# Crystals with the half-Heusler structure: band gaps

This brief covers 10 crystals with the half-Heusler structure. The band gaps in the table come from my LDA calculations in GPAW. All calculations start from structures relaxed with r2SCAN. The mean atomic mass needs no calculation. It is fixed by the formula.

```
crystal  mean atomic mass (u)  band gap (eV)
LiZnN                   28.78           0.74
NaZnN                   34.13           0.00
AlCuRu                  63.87           0.00
RuMoSi                  75.03           0.00
ScNiSb                  75.14           0.27
ZnHgP                   98.98           0.00
TiCoBi                 105.26           0.92
TaFeSb                 119.52           0.83
ZrPtGe                 119.64           1.19
TaFeBi                 148.59           0.89
```

I see a tendency for a higher mean atomic mass to go with a larger band gap. It is not without exceptions. Compare ZnHgP with LiZnN: ZnHgP has the higher mean atomic mass (98.98 u versus 28.78 u), but a band gap (0.00 eV) that is smaller than that of LiZnN (0.74 eV).

Calculated with LDA, band gaps tend to come out smaller than measured.